Ionisation energy and minimum direct gap of films with (100) faces

The table below lists ionisation energy and minimum direct gap for 8 films with (100) faces. All values were calculated with PBEsol in GPAW.

| crystal | crystal structure | film | ionisation energy (eV) | minimum direct gap (eV) |
|---|---|---|---|---|
| Na5Br2Cl3(100) | C2/m | 18.2 Å | 6.46 | 4.4 |
| K3Na2Cl5(100) | Immm | 8.3 Å | 5.90 | 4.3 |
| SrHfO3(100) | I4/mcm | 11.4 Å | 6.06 | 4.0 |
| BaTa2O6(100) | Pbam | 12.2 Å | 5.87 | 3.4 |
| YNbO4(100) | P2_1 | 5.1 Å | 6.79 | 2.9 |
| Al3In2As5(100) | Imm2 | 8.3 Å | 5.24 | 1.1 |
| Ge(100) | P4_32_12 | 8.9 Å, H-capped | 4.93 | 1.0 |
| Pb4TeSe2S(100) | C2/m | 21.3 Å | 5.09 | 0.6 |

The ionisation energy ranges from 4.93 eV for Ge(100) to 6.79 eV for YNbO4(100). Crystals with a larger minimum direct gap mostly have a higher ionisation energy as well. It is a tendency, not a strict rule. K3Na2Cl5(100) and YNbO4(100) go against this. K3Na2Cl5(100) has the larger minimum direct gap, 4.3 eV against 2.9 eV. Yet its ionisation energy is lower, 5.90 eV against 6.79 eV. The 3 crystals that contain oxygen have a mean ionisation energy of 6.24 eV. The others average 5.52 eV.